Crystals that contain oxygen: minimum direct gaps

The workflow computed minimum direct gaps for 17 crystals that contain oxygen. It used LDA as the method and ABINIT as the program. The results are collected in the following table. The calculations start from structures that had already been relaxed with PBEsol. The column for mean atomic mass does not come from the calculations. It is derived from the formula of each crystal.

| crystal | mean atomic mass (u) | minimum direct gap (eV) |
|---|---|---|
| NbPb2BiO6 (Pmm2) | 81.23 | 1.6 |
| Ba2CuClO2 (R-3m) | 67.61 | 2.2 |
| Rb2Sn2O3 (R-3m) | 65.19 | 1.0 |
| ScBiO3 (R3c) | 60.39 | 3.2 |
| HfGeO4 (P2_12_12) | 52.52 | 3.0 |
| GaAgO2 (R-3m) | 52.40 | 1.9 |
| K2BaSnO4 (C2/m) | 49.78 | 1.7 |
| BaSeO4 (F-43m) | 46.72 | 3.3 |
| TaAlO4 (I4_1md) | 45.32 | 2.5 |
| TaVO5 (Cm) | 44.56 | 1.8 |
| KSbO3 (R-3) | 41.77 | 2.9 |
| NbAlO4 (P-4m2) | 30.65 | 2.2 |
| Si3GeO8 (Pmmm) | 23.74 | 3.9 |
| AlPO4 (P3_121) | 20.33 | 5.6 |
| SiO2 (P6_322) | 20.03 | 5.4 |
| Li7SbO6 (R3) | 19.02 | 3.8 |
| KBe2BO3F2 (R-3c) | 17.10 | 5.9 |

Crystals with a larger minimum direct gap mostly have a lower mean atomic mass. The tendency does not hold for every pair. For ScBiO3, the minimum direct gap is larger than for TaVO5 (3.2 eV and 1.8 eV), but the mean atomic mass is higher (60.39 u and 44.56 u). The minimum direct gap is largest for KBe2BO3F2 (5.9 eV) and smallest for Rb2Sn2O3 (1.0 eV).